Crystals that contain aluminium: calculated formation energy and net spin moment per atom

For 14 crystals that contain aluminium, the formation energy and net spin moment per atom were calculated with PBEsol using SIESTA 5.4.2, and the results are collected in the table.

```
crystal,formation energy (eV/atom),net moment per atom (μB)
ScTiAl2O6 (R3),-3.1659,0.10
MnAl2FeF10 (C2/m),-3.0741,0.64
AlFeO3 (R3c),-2.1735,1.00
AlFeAs2O6 (R3m),-1.6488,0.50
AlMo4Se8 (F-43m),-0.6627,0.07
Ti2Al3Co (Pmm2),-0.3896,0.03
MnAlNi2 (Heusler),-0.3841,1.02
MnAlCo2 (Heusler),-0.3560,1.00
AlFeAs2S6 (R3m),-0.3394,0.26
Mn2AlCo4Ge (P4/mmm),-0.3141,1.13
MnAlGe (P4/nmm),-0.2177,0.60
Al2Fe6C (P4/mmm),-0.2037,1.11
CrAlFe2 (Heusler),-0.1539,0.23
AlCoCuAg (I-4m2),0.0569,0.00
```

Mn2AlCo4Ge gave the largest net spin moment per atom of all the crystals listed (1.13 μB), and AlCoCuAg gave the smallest net spin moment per atom (0.00 μB). Comparing the formation energy with the net spin moment per atom gave no clear pattern for the crystals in the table. A mean net spin moment per atom of 0.88 μB was found for the 5 crystals that contain manganese, and one of 0.37 μB for all others. A nearly equal formation energy did not mean a similar net spin moment per atom: Ti2Al3Co (-0.3896 eV/atom) and MnAlNi2 (-0.3841 eV/atom) gave a net spin moment per atom of 0.03 μB and 1.02 μB, respectively.